Below are 6 crystals of space group Imma that contain aluminium. For each one, the table shows the mean nearest-neighbour distance, lattice parameter c and density that come out of our EAM calculations in LAMMPS 22 Jul 2025.

```json
[
  {"crystal": "AlCu", "mean nearest-neighbour distance (Å)": 2.7342, "c (Å)": 5.490, "density (g/cm³)": 5.183},
  {"crystal": "MgAl", "mean nearest-neighbour distance (Å)": 3.0016, "c (Å)": 6.038, "density (g/cm³)": 2.218},
  {"crystal": "TiAlCu", "mean nearest-neighbour distance (Å)": 2.6552, "c (Å)": 7.155, "density (g/cm³)": 5.037},
  {"crystal": "AlCuAg", "mean nearest-neighbour distance (Å)": 2.6677, "c (Å)": 7.231, "density (g/cm³)": 6.802},
  {"crystal": "ZrAlCu", "mean nearest-neighbour distance (Å)": 2.7187, "c (Å)": 7.348, "density (g/cm³)": 6.125},
  {"crystal": "ZrAlAg", "mean nearest-neighbour distance (Å)": 2.8225, "c (Å)": 7.687, "density (g/cm³)": 6.724}
]
```

If we scan the lattice parameter c column, ZrAlAg comes out on top and AlCu ends up at the bottom. The table shows a clear tendency. Crystals whose density is higher mostly have a lattice parameter c that is larger too. Compare AlCu with MgAl. With 5.183 g/cm³ against 2.218 g/cm³, AlCu has the higher density, yet its lattice parameter c of 5.490 Å comes out smaller than the 6.038 Å we find for MgAl.